# The density of states near the Fermi level and work function of films with (0001) faces

For 15 films with (0001) faces I calculated the density of states near the Fermi level and work function with PBE, running the calculations in GPAW. The results are in the table that follows. The crystal structures used here had already been relaxed with PBEsol.

| crystal | crystal structure | film | DOS within 0.2 eV of the Fermi level (states/eV per atom) | work function (eV) |
|---|---|---|---|---|
| Zr2Ta3(0001) | R-3m | 4.9 Å | 1.91 | 3.138 |
| Mg(0001) | hcp | 15.5 Å | 0.40 | 3.749 |
| Pb(0001) | hcp | 8.8 Å | 0.94 | 3.941 |
| InAuSn(0001) | R-3m | 15.3 Å | 0.41 | 4.038 |
| NbSi2(0001) | P6_422 | 6.6 Å | 0.90 | 4.056 |
| VSi2(0001) | P6_222 | 4.2 Å | 0.78 | 4.284 |
| TaSi2(0001) | P6_422 | 4.4 Å | 0.58 | 4.361 |
| TaGe2(0001) | P6_222 | 9.0 Å | 0.80 | 4.372 |
| ReW2Mo4(0001) | – | 13 Å, Re at the surface | 0.65 | 4.394 |
| Fe3Ge(0001) | P6_3/mmc | 8.3 Å | 0.73 | 4.415 |
| Mn3Sn(0001) | P6_3/mmc | 8.5 Å | 1.09 | 4.429 |
| Cu(0001) | hcp | 8.3 Å | 0.35 | 4.827 |
| Ru(0001) | hcp | 6.4 Å | 0.92 | 4.982 |
| Co(0001) | P6_3/mmc | 13.9 Å | 0.85 | 5.010 |
| CuRu(0001) | – | 8 Å, Ru at the surface | 1.40 | 5.571 |

In this table I see no clear relation between the work function and the density of states near the Fermi level. The highest density of states near the Fermi level in the table belongs to Zr2Ta3(0001), at 1.91 states/eV per atom, and the lowest to Cu(0001), at 0.35 states/eV per atom.